### Status of the maximum shift of a host atom, outward shift of the neighbours and defect formation energy calculations for point defects in crystals that contain mercury

The table below lists the maximum shift of a host atom, outward shift of the neighbours and defect formation energy I have calculated so far for 15 point defects in crystals that contain mercury, using PET-MAD-S 1.6 in UPET 0.3.1.

| crystal | crystal structure | defect | max. shift of a host atom (Å) | mean outward shift of neighbours (Å) | defect formation energy (eV) |
|---|---|---|---|---|---|
| Zn2HgSeS2 | P3m1 | Zn vacancy (site 1 of 4), cell of 35 atoms | 0.268 | -0.039 | 3.54 |
| MgHgTeSe | R3m | Se vacancy, cell of 27 atoms | 1.872 | -0.124 | 2.62 |
| CdHg3Se4 | P-42m | Hg vacancy (site 2 of 2), −0.5% biaxial strain in the (001) plane, cell of 31 atoms | 0.277 | -0.276 | 1.89 |
| CdHgTeSe | P3m1 | Hg vacancy, cell of 35 atoms | 0.315 | -0.158 | 1.79 |
| Cu2HgSnSe4 | I-42m | Se vacancy, cell of 31 atoms | 1.900 | -0.348 | 1.76 |
| Zn4HgAs3 | P4/mmm | As-on-Hg antisite, cell of 32 atoms | 0.599 | -0.318 | 1.69 |
| MgCd2Hg3Te6 | P3m1 | Te vacancy (next to 3 Hg and 1 Mg), cell of 35 atoms | 2.013 | -0.106 | 1.66 |
| ZnCd2HgSe4 | P3m1 | Se vacancy (next to 1 Cd and 3 Hg), cell of 31 atoms | 1.114 | -0.127 | 1.65 |
| Hg2SeS | P3m1 | S vacancy, cell of 35 atoms | 2.011 | -0.121 | 1.29 |
| Cd5HgS6 | P3m1 | Hg-on-Cd antisite (site 3 of 5), cell of 36 atoms | 0.046 | 0.021 | 1.22 |
| HgCdTe2 | P1 | Hg vacancy (2-fold site), cell of 23 atoms | 1.141 | 0.526 | 1.11 |
| Cd5HgTeSe5 | P3m1 | Te-on-Se antisite (site 5 of 5), cell of 36 atoms | 0.133 | 0.131 | 0.44 |
| LiHg3 | P6_3/mmc | Li vacancy, +1.2% biaxial strain in the (0001) plane, cell of 23 atoms | 0.049 | -0.031 | 0.20 |
| LiHg2Bi | Heusler | Li-on-Hg antisite, cell of 32 atoms | 0.234 | 0.124 | -0.67 |
| Cd3HgSe4 | Pm | Cd-on-Hg antisite, −1.2% biaxial strain in the (100) plane, cell of 32 atoms | 0.046 | -0.020 | -1.03 |

Broadly, a crystal with a larger outward shift of the neighbours has a lower defect formation energy in these results. The trend fails for the Zn vacancy in Zn2HgSeS2 and the As-on-Hg antisite in Zn4HgAs3. The Zn vacancy in Zn2HgSeS2 leads in outward shift of the neighbours, -0.039 Å to -0.318 Å, and yet its defect formation energy of 3.54 eV is higher than the 1.69 eV of the As-on-Hg antisite in Zn4HgAs3. I also found the Hg vacancy in HgCdTe2 and the Cd-on-Hg antisite in Cd3HgSe4 to go against the trend. The outward shift of the neighbours of the Hg vacancy in HgCdTe2 is larger, at 0.526 Å compared with -0.020 Å for the Cd-on-Hg antisite in Cd3HgSe4, but its defect formation energy is higher, at 1.11 eV against -1.03 eV. Among these results, the Se vacancy in Cu2HgSnSe4 has the smallest outward shift of the neighbours (-0.348 Å) and the Hg vacancy in HgCdTe2 the largest outward shift of the neighbours (0.526 Å).

The defect energies are for atoms exchanged with the pure elements, and all defects are neutral.